The table lists the formation energy and lattice parameter a of 6 crystals of space group P-6m2 that contain tin, calculated with WC in SIESTA.

| crystal | formation energy (eV/atom) | a (Å) |
|---|---|---|
| GaCu6Sn | -0.0400 | 5.35 |
| CaLiSn | -0.6390 | 4.88 |
| SnBiF | -0.8236 | 4.66 |
| SnSbF | -0.7989 | 4.54 |
| InAu2Sn | -0.1417 | 4.28 |
| SnPF | -0.6263 | 4.24 |

The lattice parameter a ranges from 4.24 Å for SnPF to 5.35 Å for GaCu6Sn. Here the formation energy does not follow the lattice parameter a in any clear pattern. InAu2Sn and SnPF nearly match in lattice parameter a (4.28 Å, 4.24 Å). In formation energy they clearly do not (-0.1417 eV/atom, -0.6263 eV/atom). The 3 crystals that contain fluorine have a mean lattice parameter a of 4.48 Å, the others one of 4.84 Å.